We calculated the surface energy and density of states near the Fermi level of 8 films with (100) faces with PBE in VASP and give the results in the table.

```
crystal        crystal structure    film  surface energy (J/m²)  DOS within 0.2 eV of the Fermi level (states/eV per atom)
SrNi2Ge2(100)             I4/mmm   6.3 Å                  0.994                                                      0.501
KZn2Ga2(100)              P4/nmm   8.9 Å                  0.471                                                      0.524
CuAg2Sn(100)              Pmn2_1   4.7 Å                  0.631                                                      0.540
TiPdSi2(100)              Pmn2_1   7.8 Å                  1.118                                                      0.559
TiAl2(100)                  Cmmm  11.8 Å                  1.740                                                      0.646
RuMoN2(100)                 Pnnm   4.9 Å                  0.690                                                      0.719
FeCoPd(100)                 I4mm   7.0 Å                  1.896                                                      0.942
TiMo(100)                   Cmmm   9.5 Å                  2.431                                                      1.339
```

The highest surface energy in the set belongs to TiMo(100) at 2.431 J/m², the lowest to KZn2Ga2(100) at 0.471 J/m². On the whole, the surface energy rises with the density of states near the Fermi level: where the density of states near the Fermi level is higher, the surface energy tends to be higher too.

Compare CuAg2Sn(100) and SrNi2Ge2(100): the density of states near the Fermi level is 0.540 states/eV per atom for CuAg2Sn(100) and 0.501 states/eV per atom for SrNi2Ge2(100), while the surface energy is 0.631 J/m² and 0.994 J/m². So here the higher density of states near the Fermi level goes with the lower surface energy. The tendency also breaks for RuMoN2(100) and TiPdSi2(100). The density of states near the Fermi level is higher for RuMoN2(100) (0.719 states/eV per atom) than for TiPdSi2(100) (0.559 states/eV per atom), yet the surface energy is lower for RuMoN2(100) (0.690 J/m²) than for TiPdSi2(100) (1.118 J/m²). The 3 crystals that contain titanium have a mean surface energy of 1.763 J/m², the others one of 0.936 J/m².